This table reports calculated lattice parameter a and minimum direct gap for 8 crystals of space group I-42m that contain tellurium. All values come from r2SCAN calculations performed in GPAW 26.7.0.

| crystal | a (Å) | minimum direct gap (eV) |
|---|---|---|
| Tl2CdGeTe4 | 8.55 | 0.710 |
| CaCu2GeTe4 | 6.52 | 0.954 |
| GaAgHg2Te4 | 6.46 | 0.210 |
| AlCd2AgTe4 | 6.46 | 1.393 |
| AlCd2AuTe4 | 6.39 | 0.899 |
| AlCd2CuTe4 | 6.26 | 1.310 |
| Mg2GaCuTe4 | 6.22 | 1.332 |
| CdCu2GeTe4 | 6.17 | 0.174 |

Taken across the table, lattice parameter a and minimum direct gap vary without any evident pattern between them. No steady trend in lattice parameter a is seen when one element is exchanged for the one below it in its group: AlCd2CuTe4 6.26 Å, AlCd2AgTe4 6.46 Å, AlCd2AuTe4 6.39 Å. Taking separately the 3 crystals that contain germanium, one finds a mean lattice parameter a of 7.08 Å for them and of 6.36 Å for the rest.